The table below lists the formation energy, maximum zone-centre phonon frequency without LO shift and shear modulus of 11 crystals that contain selenium, as calculated with LDA in SIESTA.

\begin{tabular}{lrrrr}
\hline
crystal & structure & formation energy (eV/atom) & max. phonon at Γ, no LO shift (cm⁻¹) & shear modulus (GPa) \\
\hline
TaSnSe4 & P2/m & -0.5473 & 220.4 & 24.1 \\
Mg3Te2Se & I-4m2 & -0.9584 & 306.4 & 13.3 \\
ScBiTeSe2 & R3m & -0.9021 & 246.7 & 26.6 \\
SnSe & Cmcm & -0.4747 & 167.9 & 20.6 \\
In4TeSe2S & R3m & -0.4702 & 254.9 & 16.2 \\
Cd2Sn2Se3S & R3m & -0.5178 & 215.1 & 27.6 \\
In4Se3S & P3m1 & -0.5406 & 271.7 & 16.9 \\
In2TeSe & R3m & -0.3776 & 218.2 & 16.6 \\
ZrSnSe4 & P2/m & -0.8343 & 247.7 & 19.7 \\
MgCdHgSe3 & P3m1 & -0.6655 & 289.9 & 13.1 \\
ZnCd3Se4 & Cm & -0.5242 & 227.4 & 17.2 \\
\hline
\end{tabular}

The shear modulus ranges from 13.1 GPa for MgCdHgSe3 to 27.6 GPa for Cd2Sn2Se3S. In general, the higher the maximum zone-centre phonon frequency without LO shift, the lower the shear modulus, with some exceptions. This does not hold for ScBiTeSe2 and In2TeSe. The maximum zone-centre phonon frequency without LO shift is 246.7 cm⁻¹ for ScBiTeSe2 and 218.2 cm⁻¹ for In2TeSe, while the shear modulus is 26.6 GPa and 16.6 GPa, so the shear modulus of ScBiTeSe2 is higher. Cd2Sn2Se3S and In2TeSe have nearly the same maximum zone-centre phonon frequency without LO shift (215.1 cm⁻¹ and 218.2 cm⁻¹) but clearly different values of shear modulus (27.6 GPa and 16.6 GPa). A distinction can be drawn between the 4 crystals that contain tin, with a mean shear modulus of 23.0 GPa, and the rest, with 17.1 GPa.

These calculations leave open whether all of the crystals can actually be made, and some of them have so far existed only on paper.